# Results for crystals of four elements: maximum atomic spin moment and mean nearest-neighbour distance

This table collects the maximum atomic spin moment and mean nearest-neighbour distance of 8 crystals of four elements. The values come from PBEsol calculations carried out in VASP. Mean atomic masses are taken from the formulas, not from the calculations.

| crystal | mean atomic mass (u) | max. spin moment of an atom (μB) | mean nearest-neighbour distance (Å) |
|---|---|---|---|
| MnGa4FeO8 (F-43m) | 37 | 4.4 | 1.9970 |
| Fe2CoCu3Pt2 (Pmm2) | 94 | 3.0 | 2.4816 |
| Fe4CoNiPt2 (Pmmm) | 91 | 2.7 | 2.4897 |
| LiTiCrO4 (Imma) | 24 | 2.6 | 1.9522 |
| Ta4CrW3N8 (P3m1) | 90 | 2.3 | 2.1572 |
| La4MnFe3Si4 (P-4m2) | 74 | 1.3 | 2.5455 |
| Li4NbCo3O8 (R-3m) | 27 | 2.7 | 2.0241 |
| CaRu2PbO6 (R3m) | 55 | 1.1 | 2.0560 |

The mean nearest-neighbour distance ranges from 1.9522 Å for LiTiCrO4 to 2.5455 Å for La4MnFe3Si4. A higher mean atomic mass generally goes with a larger mean nearest-neighbour distance. Fe2CoCu3Pt2 and La4MnFe3Si4 depart from this. Fe2CoCu3Pt2 has the higher mean atomic mass (94 u against 74 u), yet its mean nearest-neighbour distance is smaller (2.4816 Å against 2.5455 Å).